This table lists the transverse speed of sound and shear modulus of 20 crystals of space group Immm. The values were calculated with PET-OMAD-S in UPET 0.3.1. Unlike the other values, the mean atomic mass is not a result of the calculations. It is taken from the formula.

```
crystal   mean atomic mass (u)  transverse speed of sound (km/s)  shear modulus (GPa)
Li9BiSb2                    43                             2.291                21.40
YSc2N3                      37                             5.308               140.96
TaVB4                       46                             4.884               215.69
Ti2SiGe                     49                             2.793                42.96
NbAl2C3                     30                             4.817               115.87
Zr3CN2                      52                             4.494               144.89
Sr2CuO3                     48                             3.197                57.19
Zr2HfN3                     67                             3.824               140.08
Zr2Hf3N5                    79                             3.612               148.02
Sn3SbAs2                   105                             1.949                26.49
CoW2B2                      90                             3.705               202.62
ScAl6Cu6                    45                             3.444                64.87
Na2PtS2                     61                             1.464                11.04
Ta2SiGe                    116                             2.285                62.96
YGa2N3                      45                             3.488                81.41
HfTiB4                      45                             5.236               224.19
Ta2GeC                     112                             2.457                76.48
ZrTi2N3                     38                             4.743               139.99
Hf3SiO8                     58                             3.502               105.02
Sc3In2N5                    43                             4.294               113.59
```

The table spans values of the shear modulus from 11.04 GPa to 224.19 GPa. The top value is found for HfTiB4. The bottom value is found for Na2PtS2. The shear modulus and the transverse speed of sound seem to rise together. There may be exceptions to this. One exception can be seen when Zr2Hf3N5 is compared with NbAl2C3. Zr2Hf3N5 has the higher shear modulus, 148.02 GPa against 115.87 GPa. But its transverse speed of sound is lower, 3.612 km/s against 4.817 km/s. CoW2B2 and ZrTi2N3 also do not follow the tendency. Of the two, CoW2B2 has the higher shear modulus, 202.62 GPa compared with 139.99 GPa. Its transverse speed of sound, however, is lower. It is 3.705 km/s for CoW2B2 and 4.743 km/s for ZrTi2N3.